### Crystals that contain hafnium, band gaps

Values for band gaps of 14 crystals that contain hafnium come from rSCAN calculations run in GPAW. Geometries come from an earlier relaxation with r2SCAN. The mean atomic mass column is taken from the formula, not calculated.

```
crystal,structure,mean atomic mass (u),band gap (eV)
Hf3TiAl2C2,P-3m1,82.7,0.00
HfO2,P2_1/c,70.2,4.59
Hf6AlSn,Pm-3,152.1,0.00
HfTaSi2,P4/mmm,103.9,0.00
HfTa2C3,P-3m1,96.1,0.00
Hf3Ge3N8,P-6,61.8,2.04
HfSiC2,R3m,57.6,1.57
KBaHfNbO6,F-43m,54.4,2.86
HfSe,WC type,128.7,0.00
HfSn3O8,Immm,55.2,2.48
BaCaHf2O6,Pmm2,63.0,4.17
Zr2Hf4SiGeO16,P-4m2,52.2,4.43
HfTaC2,P4/mmm,95.9,0.00
ZrHfSn2S8,C2/m,63.6,0.69
```

- The band gap and the mean atomic mass tend to move in opposite directions: larger band gap, lower mean atomic mass.
- HfO2 and HfSiC2 go against this: HfO2 has the larger band gap (4.59 eV vs 1.57 eV), yet its mean atomic mass is higher (70.2 u vs 57.6 u).
- For the 5 entries that contain oxygen, the band gap averages 3.71 eV. The remaining ones average 0.48 eV.